# Table of formation energy, density and minimum direct gap: crystals of space group Pm

Calculated with r2SCAN+rVV10 in VASP 6.6.1: formation energy, density and minimum direct gap of 12 crystals of space group Pm.

```json
[
  {"crystal": "Ge2Sb4Te7Se", "formation energy (eV/atom)": -0.1165, "density (g/cm³)": 6.2, "minimum direct gap (eV)": 0.301},
  {"crystal": "W4Te7Se", "formation energy (eV/atom)": -0.1358, "density (g/cm³)": 9.4, "minimum direct gap (eV)": 0.941},
  {"crystal": "Ge4TeSe2S", "formation energy (eV/atom)": -0.1680, "density (g/cm³)": 5.2, "minimum direct gap (eV)": 0.991},
  {"crystal": "Ge8Se7S", "formation energy (eV/atom)": -0.2254, "density (g/cm³)": 5.2, "minimum direct gap (eV)": 1.057},
  {"crystal": "Ge2SeS", "formation energy (eV/atom)": -0.2633, "density (g/cm³)": 4.7, "minimum direct gap (eV)": 1.149},
  {"crystal": "Ge3PbSe4", "formation energy (eV/atom)": -0.3035, "density (g/cm³)": 6.2, "minimum direct gap (eV)": 1.109},
  {"crystal": "Mo4Te7Se", "formation energy (eV/atom)": -0.3495, "density (g/cm³)": 7.5, "minimum direct gap (eV)": 0.947},
  {"crystal": "SnSeS", "formation energy (eV/atom)": -0.5001, "density (g/cm³)": 5.1, "minimum direct gap (eV)": 1.104},
  {"crystal": "Mo4Te4Se3S", "formation energy (eV/atom)": -0.5240, "density (g/cm³)": 7.1, "minimum direct gap (eV)": 1.062},
  {"crystal": "W4TeSe3S4", "formation energy (eV/atom)": -0.7162, "density (g/cm³)": 8.4, "minimum direct gap (eV)": 1.359},
  {"crystal": "Mo4TeSe3S4", "formation energy (eV/atom)": -0.8408, "density (g/cm³)": 6.0, "minimum direct gap (eV)": 1.294},
  {"crystal": "WMoO6", "formation energy (eV/atom)": -2.1853, "density (g/cm³)": 6.4, "minimum direct gap (eV)": 2.769}
]
```

2.769 eV for WMoO6 is the largest minimum direct gap listed. The smallest is 0.301 eV, for Ge2Sb4Te7Se. Mostly, the minimum direct gap is smaller in crystals whose formation energy is higher. The tendency does not always hold. For Ge2SeS, the formation energy is higher than for Mo4Te4Se3S (−0.2633 eV/atom against −0.5240 eV/atom), and still its minimum direct gap is larger (1.149 eV against 1.062 eV). Mean minimum direct gap: 1.690 eV for the 3 crystals that contain tungsten, 1.002 eV for the others.